Calculated minimum direct gap, ionisation energy and electron affinity of films with (010) faces

This table holds calculated values for 11 films with (010) faces. It gives their minimum direct gap, ionisation energy and electron affinity. HSE06 in the unnamed code was used. All structures had been relaxed with PBE first. That is a different method from the one used here.

\begin{tabular}{lrrrrr}
\hline
crystal & crystal structure & film & minimum direct gap (eV) & ionisation energy (eV) & electron affinity (eV) \\
\hline
Lu2YN3(010) & Immm & 4.8 Å & 1.60 & 3.399 & 1.8 \\
YScInN3(010) & Imm2 & 9.5 Å & 2.56 & 4.333 & 2.0 \\
SiGe(010) & Amm2 & 13.9 Å, H-capped & 1.51 & 4.781 & 3.3 \\
Mg3Zn4Cd2O9(010) & – & 15 Å, Cd at the surface & 2.30 & 6.025 & 3.8 \\
Ag4GeCS6(010) & Cm & 17.7 Å & 1.66 & 6.139 & 4.5 \\
MgCd3O4(010) & Cm & 8.9 Å & 2.23 & 6.579 & 4.4 \\
MgZn2O3(010) & Imm2 & 14.7 Å & 3.22 & 7.108 & 3.9 \\
MgWO4(010) & P2/c & 11.5 Å & 4.96 & 8.127 & 3.2 \\
TiZnO3(010) & Pna2\_1 & 7.6 Å & 4.59 & 8.130 & 3.6 \\
HfSnO4(010) & Cmmm & 10.4 Å & 2.94 & 8.140 & 5.3 \\
TiO2(010) & Pbca & 4.6 Å & 5.04 & 9.265 & 4.3 \\
\hline
\end{tabular}

The largest value of the minimum direct gap is 5.04 eV, for TiO2(010). The smallest is 1.51 eV, for SiGe(010). The minimum direct gap and the ionisation energy tend to rise together. A larger minimum direct gap mostly goes with a higher ionisation energy. The tendency does not hold for YScInN3(010) and Ag4GeCS6(010). The minimum direct gap of YScInN3(010) is larger (2.56 eV, against 1.66 eV for Ag4GeCS6(010)). Its ionisation energy is lower (4.333 eV, against 6.139 eV). The 7 crystals that contain oxygen have a mean minimum direct gap of 3.61 eV. The others have a mean of 1.83 eV.